Point defects in crystals that contain zirconium: calculated change in volume per atom and maximum atomic spin moment

In the following table you will find 7 point defects in crystals that contain zirconium together with their change in volume per atom and maximum atomic spin moment. All of these numbers were calculated with r2SCAN in VASP.

| crystal | crystal structure | defect | change in volume (%) | max. spin moment of an atom (μB) |
|---|---|---|---|---|
| NaZr2CoF11 | C2/m | 9.09% O | −3.133 | 3.219 |
| Cs2ZrI6 | Fm-3m | Ta-doped, cell of 36 atoms | −0.914 | 0.732 |
| Zr2HfTiO8 | I-4 | V-doped, cell of 48 atoms | −0.011 | 0.952 |
| ZrGaCo2 | Heusler | Al-doped, cell of 32 atoms | 0.120 | 0.776 |
| Li2ZrTeO6 | R3 | Nb-doped, cell of 40 atoms | 0.719 | 0.179 |
| ZrHfO4 | Pban | Y-doped, cell of 24 atoms | 2.285 | 0.072 |
| ZrO2 | P4_2/mnm | 12.5% F | 2.787 | 0.355 |

Crystals with a larger change in volume per atom mostly have a smaller maximum atomic spin moment. The tendency does not hold for V-doped Zr2HfTiO8 and Ta-doped Cs2ZrI6. The change in volume per atom of V-doped Zr2HfTiO8 is −0.011 % and that of Ta-doped Cs2ZrI6 is −0.914 %, but the maximum atomic spin moment of V-doped Zr2HfTiO8, 0.952 μB, is larger than the 0.732 μB of Ta-doped Cs2ZrI6. The change in volume per atom ranges from −3.133 % for NaZr2CoF11 with 9.09% O to 2.787 % for ZrO2 with 12.5% F.